The table lists electron affinity and minimum direct gap for 11 films that contain tin, calculated with LDA in VASP. Before these calculations, each structure was relaxed with PBEsol.

```
crystal	crystal structure	film	electron affinity (eV)	minimum direct gap (eV)
GeSn(110)	zinc blende	4.3 Å, H-capped	3.64	1.7
CdSnTeSe(11-20)	R3m	6.4 Å	3.82	1.4
GeSnTeS(11-20)	R3m	4.1 Å	4.07	1.3
GeSnPbC(11-20)	P3m1	4.0 Å	4.26	0.5
Ge2SnSe3(010)	Cm	6.0 Å	4.29	0.6
GeSnSeS(11-20)	R3m	6.0 Å	4.29	0.6
PbSnS2(10-10)	R-3m	7.1 Å	4.49	0.8
SiSnC2(11-20)	R3m	10.0 Å	4.90	0.7
MgSnO3(11-20)	R-3	5.3 Å	5.17	2.0
PtSnS4(110)	Imma	7.6 Å	5.52	0.5
Ti2GeSnO8(010)	Immm	9.8 Å	6.82	1.0
```

Sorting by electron affinity leaves the minimum direct gap without a clear pattern.